For 10 crystals of two elements, the volume per atom and minimum direct gap were calculated with r2SCAN+rVV10, using the unnamed code, and are collected in the table. The mean atomic mass was obtained from the formula, not from the calculations.

```
crystal     structure  volume per atom (Å³)  minimum direct gap (eV)  mean atomic mass (u)
BN           P6_3/mmc                  8.83                      5.2                    12
ZnF2       CdCl2 type                 11.33                      4.7                    34
MoS2     3R-MoS2 type                 18.03                      1.8                    53
CoCl2       CdI2 type                 20.45                      1.6                    43
CoCl2            R-3m                 20.52                      1.6                    43
HfS3           P2_1/m                 20.44                      1.5                    69
CrI3        BiI3 type                 34.11                      1.4                   108
GeSe         GeS type                 23.66                      1.0                    76
HgI2     2H-MoS2 type                 35.86                      0.8                   151
SiS2     2H-MoS2 type                 18.23                      0.7                    31
```

Where the volume per atom is larger, the minimum direct gap is usually smaller. Not all crystals follow this pattern. For CoCl2 (R-3m), the volume per atom is 20.52 Å³ and thus larger than the 18.23 Å³ of SiS2, while the minimum direct gap of CoCl2 (R-3m) (1.6 eV) is larger than that of SiS2 (0.7 eV). The largest minimum direct gap in the table is found for BN (5.2 eV), the smallest for SiS2 (0.7 eV).